Crystals that contain antimony: band gap, Debye temperature and estimated Vickers hardness

For 9 crystals that contain antimony, the band gap, Debye temperature and estimated Vickers hardness were calculated with PBE+D3, using SIESTA. The results are given in the following table.

```
crystal,band gap (eV),elastic Debye temperature (K),estimated Vickers hardness (GPa)
Ga3SbAs2 (I-4m2),0.0,294.1,5.40
AlGaSbAs (P3m1),0.3,301.7,5.13
AlGa3Sb4 (P-43m),0.2,262.8,4.62
GaSb (zinc blende),0.0,253.0,4.54
AlSb (zinc blende),1.3,291.5,4.63
Ga3SbP2 (I-4m2),0.5,337.7,5.99
AlGaSbP (P3m1),0.3,335.1,5.48
Al3GaSb4 (P-43m),0.5,281.7,4.67
InSb (zinc blende),0.0,190.4,2.95
```

A tendency was apparent for the estimated Vickers hardness to be higher in crystals whose Debye temperature was higher. A comparison of AlGaSbAs and Ga3SbAs2 gave a contrary result: AlGaSbAs had a higher Debye temperature (301.7 K, against 294.1 K for Ga3SbAs2), but its estimated Vickers hardness was lower (5.13 GPa, against 5.40 GPa). The Debye temperature ranged from 190.4 K for InSb to 337.7 K for Ga3SbP2. The Debye temperature decreased steadily down the group in the series AlSb 291.5 K, GaSb 253.0 K, InSb 190.4 K. Band gaps from PBE+D3 tend to be smaller than those found by measurement.